The table below lists the volume per atom, Debye temperature, bulk modulus and minimum optical phonon frequency of 11 crystals of space group P-3m1, all of which were calculated with SevenNet-0 in SevenNet.

| crystal | volume per atom (Å³) | elastic Debye temperature (K) | bulk modulus (GPa) | min. optical phonon at Γ (cm⁻¹) |
|---|---|---|---|---|
| Sn3TeSe2 | 29.36 | 190 | 40.4 | −44 |
| MnCr2Sb3 | 20.40 | 267 | 75.6 | 54 |
| La2YScO6 | 16.51 | 255 | 106.7 | −172 |
| Li5Al4 | 16.09 | 414 | 38.8 | 100 |
| Ce2GdO3 | 15.14 | 349 | 166.3 | 90 |
| Ba2CaHf3O9 | 14.50 | 466 | 164.8 | −130 |
| Y2O3 | 13.91 | 368 | 141.3 | 124 |
| BaSr2Nb3O9 | 13.90 | 480 | 170.6 | 57 |
| Zr6C5N | 13.03 | 644 | 235.6 | 82 |
| NbAl4C4 | 11.61 | 687 | 177.2 | 60 |
| Ti5NbN6 | 9.86 | 712 | 280.0 | 93 |

The calculated bulk modulus reaches its largest value for Ti5NbN6, namely 280.0 GPa, and its smallest for Li5Al4, namely 38.8 GPa. On the whole, the volume per atom is smaller where the bulk modulus is higher, even if not every pair of crystals follows this pattern. An exception to the trend appears when MnCr2Sb3 is compared with Li5Al4. The bulk modulus of MnCr2Sb3, 75.6 GPa, is higher than that of Li5Al4, 38.8 GPa, and still its volume per atom is larger, 20.40 Å³ against 16.09 Å³. A second departure from this tendency appears for Ce2GdO3 and Y2O3: although Ce2GdO3 has the higher bulk modulus (166.3 GPa against 141.3 GPa), its volume per atom of 15.14 Å³ is larger than the 13.91 Å³ found for Y2O3. Averaged over the 3 crystals that contain niobium, the bulk modulus comes to 209.3 GPa, compared with 121.2 GPa for the others.

For the phonon frequencies tabulated below, a negative sign marks an imaginary frequency. Such a frequency signals that the structure, in the form used for the calculation, is not stable. It should be kept in mind that such calculations cannot tell whether each of these crystals can be made, and several are known only on paper.